Here you find 11 crystals that contain sulfur with their effective hole mass and band gap, each calculated with PBE in SIESTA. All calculations use geometries relaxed beforehand with rev-vdW-DF2.

```
crystal           hole mass (mₑ)  band gap (eV)
ZrPtS4 (P2/m)              0.590            0.6
HgPbS2 (R3m)               0.860            1.0
HfPtS4 (P2/m)              0.613            0.7
GeBiSb3S7 (P3m1)           0.364            0.4
TiPtS4 (P2/m)              0.523            0.4
MgHgS2 (R3m)               0.599            0.4
PtSnS4 (P2/m)              0.535            0.8
Ge2SeS (P2_1/m)            0.467            0.9
W2Mo2Te7S (Cm)             2.409            0.6
Sn4SeS3 (Pm)               0.446            0.7
HgSnS2 (R3m)               0.760            0.5
```

Only one element changes in TiPtS4 0.4 eV, ZrPtS4 0.6 eV, HfPtS4 0.7 eV, moving down its group, and each step raises the band gap. In this table the band gap does not follow the effective hole mass in any clear way.

As a rule, PBE gives band gaps below the measured ones.